## Values of mean nearest-neighbour distance and surface energy in films that contain nickel

Using UPET and PET-OMat-S, we obtained the mean nearest-neighbour distance and surface energy of 6 films that contain nickel, listed in the table that follows.

\begin{tabular}{lrrrr}
\hline
crystal & crystal structure & film & mean nearest-neighbour distance (Å) & surface energy (J/m²) \\
\hline
NiCu2(100) & Immm & 6.2 Å & 2.45 & 1.95 \\
NiCuRu2(11-20) & R-3m & 5.2 Å & 2.48 & 2.27 \\
NiCu(110) & CsCl type & 9.8 Å & 2.43 & 1.87 \\
In3NiAg(11-20) & P3m1 & 7.0 Å & 2.72 & 0.58 \\
Ni2SeS(11-20) & P-6m2 & 7.1 Å & 2.26 & 0.25 \\
NiS2(001) & Pa-3 & 8.3 Å & 2.17 & 0.23 \\
\hline
\end{tabular}

The mean nearest-neighbour distance ranges from 2.17 Å for NiS2(001) to 2.72 Å for In3NiAg(11-20). The surface energy and the mean nearest-neighbour distance largely go together in this set: a higher surface energy usually comes with a larger mean nearest-neighbour distance. Compare NiCu2(100) and In3NiAg(11-20). NiCu2(100) has the higher surface energy, 1.95 J/m² against 0.58 J/m², yet the mean nearest-neighbour distance of NiCu2(100), at 2.45 Å, is smaller than the 2.72 Å of In3NiAg(11-20).